### Calculated elastic constant C44, Young's modulus and volume per atom of crystals that contain barium

Below are calculated values of elastic constant C44, Young's modulus and volume per atom for 13 crystals that contain barium. The calculations used PET-OMAD-S in UPET.

```
crystal	C44 (GPa)	Young's modulus (GPa)	volume per atom (Å³)
BaNa2 (P6_3/mmc)	1	4.42	43.7
BaPb2 (CdI2 type)	22	35.62	36.5
BaMg2Bi2 (P-3m1)	23	49.40	33.4
Ba2HfSe4 (I4/mmm)	17	63.23	30.2
BaIF (P4/nmm)	18	33.88	28.0
BaNbAg2Sb4 (P4mm)	25	36.71	24.7
BaS3 (P-42_1m)	26	59.55	23.8
Ba2Hf2P3Cl3 (P-6m2)	2	14.32	23.7
BaMg2Si2 (I4/mmm)	47	95.37	23.2
BaNbS3 (P6_3/mmc)	6	44.38	22.6
BaAlSiH (P3m1)	41	88.24	20.4
BaFe2P2 (I4/mmm)	52	131.68	17.3
BaSrWMoO8 (I-4)	28	72.03	15.4
```

The volume per atom tends to fall as the Young's modulus rises. Some crystals do not follow this. Compare BaMg2Bi2 with Ba2Hf2P3Cl3. The Young's modulus of BaMg2Bi2 is higher, at 49.40 GPa versus 14.32 GPa. Its volume per atom, at 33.4 Å³ versus 23.7 Å³, is larger all the same. The volume per atom ranges from 15.4 Å³ for BaSrWMoO8 to 43.7 Å³ for BaNa2.